**Computed volume per atom and density of selected elemental crystals**

Calculations with revPBE in GPAW supplied the volume per atom and density shown below for 14 elemental crystals.

| crystal | structure | volume per atom (Å³) | density (g/cm³) |
|---|---|---|---|
| Mg | bcc | 23.4 | 1.7 |
| C | Pm-3m | 6.2 | 3.2 |
| Ti | hcp | 17.4 | 4.6 |
| As | P6/mmm | 25.8 | 4.8 |
| Ge | diamond | 24.5 | 4.9 |
| Te | R-3m | 33.3 | 6.4 |
| Zr | hcp | 23.7 | 6.4 |
| In | bcc | 28.5 | 6.7 |
| Zn | hcp | 15.3 | 7.1 |
| Sb | fcc | 28.0 | 7.2 |
| Ag | fcc | 18.4 | 9.8 |
| Au | fcc | 18.5 | 17.7 |
| Pt | fcc | 15.8 | 20.4 |
| Re | hcp | 15.1 | 20.5 |

The volume per atom is largest for Te and smallest for C, the two values being 33.3 Å³ and 6.2 Å³. Sorting the crystals by density leaves the volume per atom without any clear pattern. For any crystal, density follows from dividing the mean atomic mass by the volume per atom. When these are given in u and Å³ respectively, a factor of 1.6605 converts the result to g/cm³.